This table covers 12 films that contain manganese. The columns give density of states near the Fermi level and maximum atomic spin moment, calculated with PBE using FLEUR. The geometries used here were relaxed with PBEsol first.

```
crystal	crystal structure	film	DOS within 0.2 eV of the Fermi level (states/eV per atom)	max. spin moment of an atom (μB)
MgMn2AlGe2(001)	–	12 Å, Mg at the surface	0.40	1.9
MnAu2(001)	I4/mmm	17.2 Å	0.44	3.9
Mn2AlGaGe2(001)	–	12 Å, Ga at the surface	0.47	2.1
Mn2AlInGe2(001)	–	12 Å, In at the surface	0.48	1.8
MnNi(110)	CsCl type	12.2 Å	0.62	3.6
MnGa(110)	P4/mmm	7.6 Å	0.76	2.9
MnZn(110)	CsCl type	10.4 Å	0.76	3.3
Mn2Co4Pd3(001)	–	12 Å, Mn at the surface	0.90	3.8
MnRh(110)	CsCl type	12.7 Å	0.94	3.7
Mn2Fe3Rh5(110)	–	10 Å, Mn at the surface	0.97	3.8
MnFe3Co(100)	–	11 Å, Mn at the surface	1.01	3.2
MnCo3(001)	–	8 Å, Mn at the surface	1.23	2.8
```

The density of states near the Fermi level ranges from 0.40 states/eV per atom for MgMn2AlGe2(001) to 1.23 states/eV per atom for MnCo3(001). Between the density of states near the Fermi level and the maximum atomic spin moment, this table shows no clear connection.